### Hydrogen vacancies: density of states near the Fermi level and defect formation energy

Calculated with PBEsol in Quantum ESPRESSO, the density of states near the Fermi level and defect formation energy of 6 hydrogen vacancies are set out below.

```
crystal  crystal structure                                     defect  DOS within 0.4 eV of the Fermi level (states/eV per atom)  defect formation energy (eV)
K2PdH4              I4/mmm  H vacancy (2-fold site), cell of 34 atoms                                                      0.190                          0.42
AlFe3H               Pm-3m                H vacancy, cell of 39 atoms                                                      0.704                          0.19
Sr2AsH              P4/mmm                H vacancy, cell of 31 atoms                                                      0.139                          1.35
PbHCl             P6_3/mmc                H vacancy, cell of 23 atoms                                                      0.154                         −0.26
TiH2              fluorite                H vacancy, cell of 47 atoms                                                      0.461                          0.94
ZrTiH2                Pmmm                H vacancy, cell of 31 atoms                                                      0.642                          1.24
```

Of the crystals listed, the H vacancy in AlFe3H has the highest density of states near the Fermi level (0.704 states/eV per atom) and the H vacancy in Sr2AsH the lowest density of states near the Fermi level (0.139 states/eV per atom). Within this set of crystals, the density of states near the Fermi level cannot be read off from the defect formation energy.